The table lists the surface energy, maximum atomic spin moment and density of states near the Fermi level of 10 films with (101) faces, calculated with PBEsol in the unnamed plane-wave code.

| crystal | crystal structure | film | surface energy (J/m²) | max. spin moment of an atom (μB) | DOS within 0.2 eV of the Fermi level (states/eV per atom) |
|---|---|---|---|---|---|
| Ti2Co(101) | I4/mmm | 11.3 Å | 2.440 | 0.0 | 1.1 |
| CoCuSn4(101) | P4/mmm | 3.6 Å | 0.745 | 0.6 | 0.8 |
| VO2(101) | rutile | 7.2 Å | 1.093 | 1.3 | 0.3 |
| Al4GaCo5(101) | P4/mmm | 11.1 Å | 2.928 | 1.4 | 0.6 |
| Al5Co4Ru(101) | P4/mmm | 11.2 Å | 3.019 | 1.5 | 0.6 |
| KFe2As2(101) | I4/mmm | 7.1 Å | 1.052 | 2.1 | 0.8 |
| Fe2B(101) | I4/mcm | 8.0 Å | 3.161 | 2.3 | 0.8 |
| BaMn2P2(101) | I4/mmm | 7.2 Å | 1.392 | 2.6 | 0.8 |
| BaCr2As2(101) | I4/mmm | 3.8 Å | 1.110 | 3.2 | 0.4 |
| EuFe2As2(101) | I4/mmm | 3.7 Å | 1.398 | 6.6 | 2.1 |

There is no clear relation between maximum atomic spin moment and surface energy in this table. Of the entries, 3 contain arsenic. Their mean surface energy is 1.187 J/m², compared with 2.111 J/m² for the remainder.